Results: maximum atomic spin moment, change in volume per atom and gap between filled and empty levels for iron-doped crystals

For 8 iron-doped crystals I calculated the maximum atomic spin moment, change in volume per atom and gap between filled and empty levels with HSE06, using the unnamed plane-wave code. The results are in the table.

```
crystal    crystal structure                      defect  max. spin moment of an atom (μB)  change in volume (%)  gap between filled and empty levels (eV)
B                       R-3m  Fe-doped, cell of 48 atoms                               0.8                  0.67                                      1.14
Ga2O3                   C2/m  Fe-doped, cell of 40 atoms                               4.2                  0.43                                      4.10
Ge3N4                 P6_3/m  Fe-doped, cell of 42 atoms                               3.3                  0.30                                      0.89
Al4C3                   R-3m  Fe-doped, cell of 49 atoms                               3.6                  0.16                                      1.39
Cu2ZnSnS4              I-42m  Fe-doped, cell of 32 atoms                               3.5                  0.11                                      1.28
BaSi2                   Pnma  Fe-doped, cell of 48 atoms                               3.3                  0.06                                      0.65
In2O3                   R-3c  Fe-doped, cell of 40 atoms                               4.2                 −1.28                                      2.65
SrSnO3                  Imma  Fe-doped, cell of 30 atoms                               3.6                 −1.97                                      0.91
```

I get the largest gap between filled and empty levels for Fe-doped Ga2O3, at 4.10 eV, and the smallest gap between filled and empty levels for Fe-doped BaSi2, at 0.65 eV. As a rule in this table, a larger gap between filled and empty levels goes together with a larger maximum atomic spin moment.

One pair that does not fit is Fe-doped B (gap between filled and empty levels 1.14 eV, maximum atomic spin moment 0.8 μB) and Fe-doped Ge3N4 (gap between filled and empty levels 0.89 eV, maximum atomic spin moment 3.3 μB). The gap between filled and empty levels of Fe-doped B is larger, and still its maximum atomic spin moment is smaller. Taking only the 3 crystals that contain oxygen, I get a mean gap between filled and empty levels of 2.55 eV, against 1.07 eV for all other entries.